## Crystals of three elements and their calculated density of states near the Fermi level and degree of spin polarisation near the Fermi level

Each of the 8 crystals of three elements in the table was calculated with r2SCAN using the unnamed code, and the columns give their density of states near the Fermi level and degree of spin polarisation near the Fermi level.

```
crystal       structure  DOS within 0.2 eV of the Fermi level (states/eV per atom)  degree of spin polarisation (%)
Co3Cu3Sb2         P-4m2                                                      0.453                            36.26
FeReAs            P-62m                                                      0.559                             8.46
Ti4NiRh5         P4/mmm                                                      0.849                            21.24
MnPtSb     half-Heusler                                                      0.301                            42.44
MnCo5Pt2         I4/mmm                                                      0.535                            46.68
MgVN2              P3m1                                                      0.336                           100.00
YTiSi            P4/nmm                                                      0.451                            28.98
Fe6Ge2B           P-62m                                                      0.440                            69.22
```

- Of the crystals listed, Ti4NiRh5 has the highest density of states near the Fermi level, 0.849 states/eV per atom, and MnPtSb the lowest, 0.301 states/eV per atom.
- Crystals with a higher degree of spin polarisation near the Fermi level tend to have a lower density of states near the Fermi level, although the trend is not without exceptions.
- An exception is found in MnCo5Pt2 and YTiSi, where the crystal with the higher degree of spin polarisation near the Fermi level, MnCo5Pt2 (46.68 % against 28.98 %), has the higher density of states near the Fermi level, 0.535 states/eV per atom against 0.451 states/eV per atom.